**Data for crystals of space group P-43m that contain arsenic: calculated lattice parameter a, band gap and formation energy**

The table below lists the lattice parameter a, band gap and formation energy of 7 crystals of space group P-43m that contain arsenic. All values were calculated with LDA in VASP.

```
crystal,a (Å),band gap (eV),formation energy (eV/atom)
Al3AsN4,4.50,0.00,-0.947
Zn3As2P4,5.61,0.00,0.122
Mg3As2P4,5.81,0.00,-0.107
In4AsP3,5.88,0.34,-0.211
GaIn3As4,5.93,0.00,-0.221
In4As3P,5.99,0.00,-0.203
Mg3Cd3As4,6.17,0.00,-0.192
```

Of the crystals listed, Mg3Cd3As4 has the largest lattice parameter a, at 6.17 Å, and Al3AsN4 has the smallest lattice parameter a, at 4.50 Å. Knowing the lattice parameter a of a crystal here tells one little about its formation energy.